# A look at band gaps across crystals of space group Fm-3m

We calculated band gaps for 8 crystals of space group Fm-3m with HSE06, using VASP 6.6.1, and put the results in the table below. The atomic positions and cells were relaxed with PBE first. Just to be clear, the mean atomic mass comes from the formula, not from the calculations.

| crystal | band gap (eV) | mean atomic mass (u) |
|---|---|---|
| K3ScI6 | 3.6 | 92.37 |
| Rb2SiF6 | 9.2 | 34.78 |
| Na2TiCl6 | 3.4 | 34.06 |
| Ba2ZrSnO6 | 5.3 | 58.06 |
| Na3ScI6 | 3.3 | 87.53 |
| Sr6SnPbO2 | 0.2 | 88.36 |
| Rb3ScI6 | 3.6 | 106.28 |
| Cd3WS6 | 0.0 | 71.34 |

There's no obvious trend connecting mean atomic mass with band gap in these data. Rb2SiF6 has the largest band gap here, 9.2 eV. At the other end is Cd3WS6, with 0.0 eV.